Calculated band gap and volume per atom of crystals that contain zinc

The table lists the band gap and volume per atom of 17 crystals that contain zinc, as calculated with LDA in VASP. No calculation is needed for the mean atomic mass, which is given by the formula.

| crystal | band gap (eV) | volume per atom (Å³) | mean atomic mass (u) |
|---|---|---|---|
| ZnCd2Pt (P4/mmm) | 0.000 | 16.746 | 121.32 |
| ZnCdHg2Te2S2 (P3m1) | 0.000 | 27.290 | 112.29 |
| ZnCd3Se4 (P-43m) | 0.581 | 25.815 | 89.81 |
| ZnAg (R-3m) | 0.000 | 14.837 | 86.62 |
| LaZnSbO (P4/nmm) | 0.000 | 20.094 | 85.51 |
| LaZn5 (P6/mmm) | 0.000 | 16.830 | 77.63 |
| LaZn3As2P (P-6m2) | 0.000 | 26.741 | 73.70 |
| ZnGeAsP (I2_12_12_1) | 0.801 | 20.511 | 60.98 |
| ZnCd5O6 (P-3m1) | 0.000 | 12.062 | 60.29 |
| Zn3SeS2 (Cm) | 1.711 | 19.632 | 56.54 |
| ZnBeGe2As2P2 (C2) | 0.684 | 19.251 | 53.93 |
| SrZnSO (Cmcm) | 2.239 | 16.601 | 50.26 |
| ZnSnO3 (R3c) | 1.379 | 11.033 | 46.42 |
| Zn5CdO6 (P3m1) | 0.169 | 12.060 | 44.61 |
| Zn2CuO3 (P3m1) | 0.000 | 11.188 | 40.38 |
| MgZn3O4 (Amm2) | 1.315 | 11.962 | 35.56 |
| Zn4Si3GeN8 (P1) | 3.301 | 10.292 | 33.15 |

Crystals with a larger volume per atom tend to have a higher mean atomic mass as well. LaZn3As2P and ZnCd2Pt go against this. Although the volume per atom of LaZn3As2P (26.741 Å³) is larger than that of ZnCd2Pt (16.746 Å³), a lower mean atomic mass is obtained for LaZn3As2P: 73.70 u against 121.32 u. The 7 crystals that contain oxygen have a mean volume per atom of 13.571 Å³, the others one of 19.794 Å³. The largest volume per atom in the table is found for ZnCdHg2Te2S2 (27.290 Å³), the smallest for Zn4Si3GeN8 (10.292 Å³).

The band gaps given here were calculated with LDA, which usually yields smaller values than measurement. LDA usually gives volumes slightly smaller than measured ones, and so densities that are slightly too high.